For 13 crystals that contain thallium, the band gap and effective electron mass were calculated with r2SCAN using VASP, and the results are collected in the following table. All structures had first been relaxed using PBE, and these calculations start from the relaxed geometries.

| crystal | structure | band gap (eV) | electron mass (mₑ) |
|---|---|---|---|
| TaNbTl6Se8 | P-43m | 2.402 | 1.2 |
| NbTl3Se4 | I-43m | 2.367 | 1.2 |
| LaTlSeS | R3m | 2.242 | 1.0 |
| YTlSeS | R3m | 1.676 | 1.1 |
| AlTlH4 | C2/c | 1.522 | 0.4 |
| LuTlSeS | R3m | 1.423 | 0.9 |
| InTlSe2 | I4/mcm | 1.109 | 0.4 |
| GaInTl2Se4 | I-42m | 1.037 | 0.4 |
| GaTlSe2 | I4/mcm | 0.914 | 0.4 |
| Tl3Se2SN | Cm | 0.455 | 0.5 |
| Tl3SeS2N | Cm | 0.432 | 0.5 |
| Tl3S3N | R3m | 0.413 | 0.6 |
| AlTlH4 | P4/mmm | 0.411 | 0.3 |

Grouping the table shows a difference in effective electron mass: a mean of 0.8 mₑ for the 10 crystals that contain selenium, and 0.4 mₑ for the rest. In general, the effective electron mass is larger where the band gap is larger, with some exceptions. A case that does not fit is that of AlTlH4 (C2/c) and Tl3S3N. The band gap is 1.522 eV for AlTlH4 (C2/c) and 0.413 eV for Tl3S3N, and the effective electron mass is 0.4 mₑ and 0.6 mₑ, so the crystal with the larger band gap here has the smaller effective electron mass.